# Computed ionisation energy, electron affinity and band gap for a set of films that contain phosphorus

We calculated the ionisation energy, electron affinity and band gap of 10 films that contain phosphorus with HSE06, using the unnamed plane-wave code, and collect the results in the table below. Structural relaxation had been carried out separately with r2SCAN before the properties were computed.

| crystal | crystal structure | film | ionisation energy (eV) | electron affinity (eV) | band gap (eV) |
|---|---|---|---|---|---|
| RhP2(100) | P2_1/c | 10.6 Å | 5.57 | 5.3 | 0.316 |
| Sc2BiP(11-20) | P6_3/mmc | 5.7 Å | 4.41 | 4.1 | 0.349 |
| RuPSe(010) | P2_1/c | 5.9 Å | 5.20 | 4.5 | 0.649 |
| Ba2Sr2P2O(100) | I4/mmm | 4.8 Å | 2.47 | 1.3 | 1.126 |
| SrCaCu2P2(11-20) | P-3m1 | 4.0 Å | 3.86 | 2.3 | 1.562 |
| GaIn3P4(010) | Cm | 10.2 Å | 5.64 | 3.9 | 1.732 |
| AlInP2(11-20) | R3m | 9.9 Å | 5.86 | 4.1 | 1.736 |
| Ga2In3As3P2(11-20) | R3m | 4.1 Å | 5.73 | 3.4 | 2.336 |
| AlP(10-10) | wurtzite | 6.7 Å | 6.26 | 3.7 | 2.603 |
| Al3GaP2N2(11-20) | P3m1 | 3.5 Å | 6.41 | 2.8 | 3.584 |

For the majority of entries, a crystal whose band gap is larger than that of another also has a higher ionisation energy. For Ba2Sr2P2O(100) and RhP2(100) the trend is reversed: Ba2Sr2P2O(100) has the larger band gap of the two (1.126 eV against 0.316 eV), while its ionisation energy is lower (2.47 eV against 5.57 eV). SrCaCu2P2(11-20) and RuPSe(010) provide another counterexample, since SrCaCu2P2(11-20) combines the larger band gap of the two (1.562 eV vs. 0.649 eV) with an ionisation energy that is lower than that of RuPSe(010) (3.86 eV vs. 5.20 eV). A mean ionisation energy of 6.18 eV is found for the 3 crystals that contain aluminium, and one of 4.70 eV for all others.